Listed are 12 crystals that contain zinc with their band gaps, as calculated in VASP with r2SCAN. The structures used here came from an earlier relaxation with PBE. The mean atomic mass needed no calculation beyond the formula.

```
crystal    structure  mean atomic mass (u)  band gap (eV)
Y2Zn8InAg       Pmmm                 76.96          0.000
ZnAg3           Cmmm                 97.25          0.000
Zn2Au3          R-3m                144.33          0.000
ZnGaHgAs2       P2/m                 97.11          0.000
ZnW6SiSe6        P-6                119.31          0.000
Y2ZnSe4       spinel                 79.87          0.692
MgZnHgTe3       P3m1                112.18          0.755
Zn2GeO3         P3m1                 41.90          0.954
CaZnPI           R3m                 65.83          1.874
MgZnO2        P4/mmm                 30.42          2.115
Mg3ZnO4        Pm-3m                 25.29          2.829
ZnF2          rutile                 34.46          4.165
```

A tendency showed between mean atomic mass and band gap: as one rose, the other mostly fell. The comparison of MgZnHgTe3 with Y2Zn8InAg ran the other way. With 112.18 u against 76.96 u, MgZnHgTe3 had the higher mean atomic mass, yet its band gap of 0.755 eV was larger than the 0.000 eV of Y2Zn8InAg.